Crystals that contain cadmium: c-axis lattice thermal conductivity at 300 K, elastic constant C44 and Young's modulus

The table below lists the c-axis lattice thermal conductivity at 300 K, elastic constant C44 and Young's modulus of 7 crystals that contain cadmium, calculated with PBEsol in VASP.

```
crystal   structure  c-axis lattice thermal conductivity at 300 K (W/(m K))  C44 (GPa)  Young's modulus (GPa)
CdGeO3          R-3                                                     6.6      34.61                 149.09
CdSnO3          R-3                                                     5.9      31.37                 123.24
Al2CdS4         I-4                                                     6.5      33.31                  56.52
MgCdSe2       I-42d                                                     5.3      21.87                  40.95
Cd2TeSe       I-42d                                                     4.7      21.21                  39.82
Cd2HgTe3       P3m1                                                     2.2      11.81                  36.74
MgCdTe2        P3m1                                                     4.3      10.49                  33.35
```

The Young's modulus ranged from 33.35 GPa for MgCdTe2 to 149.09 GPa for CdGeO3. There was a general trend in the table for the elastic constant C44 to be higher when the Young's modulus was higher.

CdSnO3 and Al2CdS4 went against the tendency. The Young's modulus was higher for CdSnO3 (123.24 GPa) than for Al2CdS4 (56.52 GPa), while the elastic constant C44 of CdSnO3 (31.37 GPa) was lower than that of Al2CdS4 (33.31 GPa). The 3 crystals that contain tellurium had a mean Young's modulus of 36.64 GPa, the others one of 92.45 GPa.